# Table of band gaps for crystals with the fluorite structure

This table gives calculated band gaps for 12 crystals with the fluorite structure. The method is HSE06, and the program is VASP 6.6.1. The structures used here come from an earlier relaxation with PBE. No calculation enters the mean atomic mass, which is fixed by the formula of each crystal.

```
crystal  mean atomic mass (u)  band gap (eV)
PbF2                       82           5.79
HfO2                       70           5.42
NiCu2                      62           0.00
BaF2                       58           8.54
CeO2                       57           3.45
MoO2                       43           2.62
SrF2                       42           8.82
ZrO2                       41           4.96
ZnF2                       34           5.57
MnO2                       29           0.00
CaF2                       26           9.19
MgF2                       21           8.40
```

- Knowing the mean atomic mass of a crystal here says little about its band gap.
- BaF2 and CeO2 have nearly the same mean atomic mass, 58 u and 57 u, but clearly different band gaps: 8.54 eV and 3.45 eV.
- Along MgF2 8.40 eV, CaF2 9.19 eV, SrF2 8.82 eV, BaF2 8.54 eV, where a single element moves down its group, the band gap follows no monotonic course.
- A mean band gap of 7.72 eV holds for the 6 crystals that contain fluorine, against 2.74 eV for the rest.